# Crystals of space group P3m1, calculated formation energy and density of states near the Fermi level

Listed here are 10 crystals of space group P3m1 with their formation energy and density of states near the Fermi level. I obtained every value from PBEsol calculations run in GPAW. Calculations of this kind do not show whether all of these crystals can be made, and some of them exist only on paper.

```
crystal     formation energy (eV/atom)  DOS within 0.2 eV of the Fermi level (states/eV per atom)
Si3Ge3C2                          0.44                                                        0.3
Zn3CS                             0.22                                                        0.1
Ti2WSiC4                          0.07                                                        0.3
MgGa2AgGe2                        0.05                                                        0.4
AlInSbN                           0.01                                                        0.2
Co2NiSiGe                        -0.36                                                        0.8
MnCrSeS                          -0.36                                                        0.5
Al2B2SbN3                        -0.41                                                        0.2
B3PN2                            -0.56                                                        0.1
Ti2TaWN4                         -1.29                                                        0.4
```

The formation energy is highest for Si3Ge3C2 and lowest for Ti2TaWN4. The formation energy and the density of states near the Fermi level do not follow each other in any clear way here. Among the 3 entries that contain carbon, the formation energy averages 0.24 eV/atom. The remaining crystals average -0.42 eV/atom.